### Table of maximum zone-centre phonon frequency without LO shift and formation energy for crystals of space group P-6m2 that contain sulfur

For 9 crystals of space group P-6m2 that contain sulfur, the table lists maximum zone-centre phonon frequency without LO shift and formation energy as calculated at the PBE+D3(BJ) level in the unnamed code.

```
crystal  max. phonon at Γ, no LO shift (cm⁻¹)  formation energy (eV/atom)
Mo2Se3S                                 432.8                      −0.757
NbSeS                                   379.9                      −1.005
Nb2Se3S                                 363.1                      −0.926
GaAgSeS                                 333.4                      −0.110
GaInSeS                                 315.9                      −0.553
GaTlSeS                                 305.4                      −0.353
GaAuSeS                                 293.1                      −0.108
GaHgS2                                  277.0                      −0.257
Sn2Se3S                                 262.8                      −0.193
```

- Of all entries, GaAuSeS shows the highest formation energy (−0.108 eV/atom) and NbSeS the lowest (−1.005 eV/atom).
- As a rule, a higher maximum zone-centre phonon frequency without LO shift goes with a lower formation energy here, with some exceptions.
- GaAgSeS and GaTlSeS go against this: GaAgSeS has the higher maximum zone-centre phonon frequency without LO shift of the two (333.4 cm⁻¹ against 305.4 cm⁻¹), yet its formation energy is higher (−0.110 eV/atom against −0.353 eV/atom).
- Another case I noted: the maximum zone-centre phonon frequency without LO shift of GaAuSeS is higher than that of Sn2Se3S (293.1 cm⁻¹ and 262.8 cm⁻¹), while its formation energy, at −0.108 eV/atom, is higher than the −0.193 eV/atom I obtained for Sn2Se3S.